## Calculated band gap and mean nearest-neighbour distance of films with (10-10) faces that contain selenium

The table covers 10 films with (10-10) faces that contain selenium. Each row gives band gap and mean nearest-neighbour distance as calculated with PBE, using GPAW.

| crystal | crystal structure | film | band gap (eV) | mean nearest-neighbour distance (Å) |
|---|---|---|---|---|
| Pt3Te4Se2(10-10) | – | 10 Å, Se at the surface | 0.0 | 2.63 |
| GaSe(10-10) | NiAs type | 9.8 Å | 0.0 | 2.69 |
| Zn3Se2S(10-10) | P6_3mc | 6.9 Å | 1.9 | 2.36 |
| Ge2TeSe(10-10) | – | 7 Å, Se at the surface | 0.2 | 2.77 |
| ZnSe(10-10) | – | 10 Å, Se at the surface | 1.7 | 2.43 |
| TlSe(10-10) | P6_3/mmc | 9.0 Å | 0.0 | 2.94 |
| Pt2Te3Se(10-10) | – | 14 Å, Se at the surface | 0.0 | 2.64 |
| Zn3Se2O(10-10) | – | 10 Å, O at the surface | 0.9 | 2.22 |
| CuSe(10-10) | NiAs type | 13.4 Å | 0.0 | 2.56 |
| Cd2SeS(10-10) | – | 8 Å, S at the surface | 1.5 | 2.52 |

As a rule, though not a strict one, a crystal with a larger mean nearest-neighbour distance has a smaller band gap. Ge2TeSe(10-10) and Pt3Te4Se2(10-10) go against this: Ge2TeSe(10-10) has the larger mean nearest-neighbour distance (2.77 Å against 2.63 Å), yet its band gap is larger, 0.2 eV against 0.0 eV.